# Crystals that contain sulfur and their calculated effective hole mass and elastic constant C11

The effective hole mass and elastic constant C11 given here for 10 crystals that contain sulfur were obtained by calculation, with r2SCAN as the method and the unnamed code as the code.

```
crystal    structure  hole mass (mₑ)  C11 (GPa)
SrCaS2        P4/mmm           0.542     104.67
ZnCd2Se2S      I-4m2           0.284      90.81
Ag4SO          P-43m           0.528      64.97
GaCd2CuS4      I-42m           0.636      87.20
Mg3TeS2         P3m1           0.486      79.75
Cd2HgSe2S      I-4m2           0.156      79.97
Zn3TeS2         P3m1           0.294     112.98
ZnBe3SeS3        R3m           0.458     158.87
MgS         wurtzite           0.753      90.55
ZnCd5SeS5       P31m           0.413      86.13
```

Sorting the table by elastic constant C11 does not bring the effective hole mass into any recognisable order. With elastic constant C11 values of 90.81 GPa and 90.55 GPa, ZnCd2Se2S and MgS are close in this respect, but their effective hole mass values of 0.284 mₑ and 0.753 mₑ set them clearly apart. The highest elastic constant C11 in this set belongs to ZnBe3SeS3 (158.87 GPa), and the lowest elastic constant C11 belongs to Ag4SO (64.97 GPa). For the 4 entries that contain zinc, the elastic constant C11 averages 112.20 GPa, compared with 84.52 GPa for all other entries.